The table lists defect formation energy, maximum shift of a host atom and maximum gap near the Fermi level for 8 point defects in crystals that contain silicon. All values were calculated with PBE in VASP.

| crystal | crystal structure | defect | defect formation energy (eV) | max. shift of a host atom (Å) | max. gap near the Fermi level (eV) |
|---|---|---|---|---|---|
| SnSiO4 | P-42_1m | Sn vacancy, cell of 23 atoms | 9.392 | 0.104 | 1.7 |
| Si2N2O | Cmc2_1 | O vacancy, cell of 29 atoms | 5.492 | 0.253 | 4.4 |
| SiC | P6_3mc | C-on-Si antisite (site 2 of 2), −0.75% biaxial strain in the (0001) plane, cell of 32 atoms | 3.105 | 0.210 | 1.5 |
| SiGeO4 | Cmmm | H interstitial, cell of 25 atoms | 2.800 | 0.193 | 2.7 |
| Ge2SiN4 | I-42d | Li interstitial, cell of 29 atoms | 2.658 | 0.224 | 2.1 |
| SiO2 | P6_322 | Li interstitial, cell of 37 atoms | 1.720 | 0.487 | 5.1 |
| ZrHfSi2O8 | I-4m2 | Zr-on-Si antisite (site 1 of 2), cell of 36 atoms | 1.347 | 0.267 | 4.7 |
| Si7Ge | P-4m2 | Ge-on-Si antisite (site 2 of 4), −3% biaxial strain in the (001) plane, cell of 32 atoms | -0.136 | 0.038 | 0.2 |

For maximum shift of a host atom, the top value is 0.487 Å, for the Li interstitial in SiO2. The bottom value is 0.038 Å, for the Ge-on-Si antisite in Si7Ge. Maximum gap near the Fermi level and maximum shift of a host atom tend to rise together. Where the maximum gap near the Fermi level is larger, the maximum shift of a host atom is mostly larger. The Sn vacancy in SnSiO4 goes against this: its maximum gap near the Fermi level is larger than that of the C-on-Si antisite in SiC (1.7 eV against 1.5 eV), yet its maximum shift of a host atom is smaller (0.104 Å against 0.210 Å). Crystals that contain germanium number 3. On average their maximum shift of a host atom is 0.152 Å. For the remaining crystals it is 0.264 Å.

Neutral defects only. Atoms added or removed come from or go to the pure elements.